We take 12 crystals that contain nickel and compare their volume per atom and density, calculated with r2SCAN using VASP. Mean atomic mass is read off the composition, so it is not a result of the runs.

```
crystal              volume per atom (Å³)  mean atomic mass (u)  density (g/cm³)
NiPt2Sn (P4/mmm)                    15.20                141.89             15.5
NiIrGe2 (P2_1/c)                    14.48                 99.04             11.4
NiCuPd4Sn2 (Pmmm)                   15.16                 98.17             10.7
Ni2Ru5Si2Ge2 (P3m1)                 13.49                 74.92              9.2
Ni3Sb (Cu3Au type)                  12.60                 74.46              9.8
LaNi2PbS6 (Fm-3m)                   18.90                 65.59              5.8
Sc2Ni2Sn (P4/mbm)                   16.91                 65.20              6.4
Cs2NiBrCl5 (I4mm)                   30.21                 64.63              3.6
Ni2SiGe3 (Pn-3m)                    14.70                 60.56              6.8
SrNiO2 (Cmcm)                       13.89                 44.58              5.3
CoNiS3 (R-3)                        14.34                 42.76              5.0
Mn4Al5Ni (P4/mmm)                   13.08                 41.34              5.2
```

Looking at density, the range runs from 3.6 g/cm³ for Cs2NiBrCl5 up to 15.5 g/cm³ for NiPt2Sn. As the density goes up, the mean atomic mass mostly goes up with it.

The trend fails for Ni2SiGe3 and LaNi2PbS6. Ni2SiGe3 leads in density, 6.8 g/cm³ to 5.8 g/cm³, and yet its mean atomic mass of 60.56 u is lower than the 65.59 u of LaNi2PbS6. Compared with Ni2SiGe3, LaNi2PbS6 has heavier atoms but a lower density. Each atom in LaNi2PbS6 takes up 18.90 Å³, against 14.70 Å³ in Ni2SiGe3. With density equal to mean atomic mass over volume per atom, the larger volume explains the result. Compare SrNiO2 with Cs2NiBrCl5 as well. The density is higher for SrNiO2, 5.3 g/cm³ against 3.6 g/cm³, yet the mean atomic mass of SrNiO2 is lower: 44.58 u against 64.63 u for Cs2NiBrCl5. Take the ratio that defines density, mean atomic mass over volume per atom. Cs2NiBrCl5 has the heavier atoms, but its volume per atom is 30.21 Å³, against 13.89 Å³ for SrNiO2. That is why Cs2NiBrCl5 comes out as the less dense crystal. For the 3 crystals that contain tin, the mean density comes to 10.9 g/cm³. The others average 6.9 g/cm³. Calculations of this kind cannot show whether each of these crystals can be made, and some of them exist only on paper.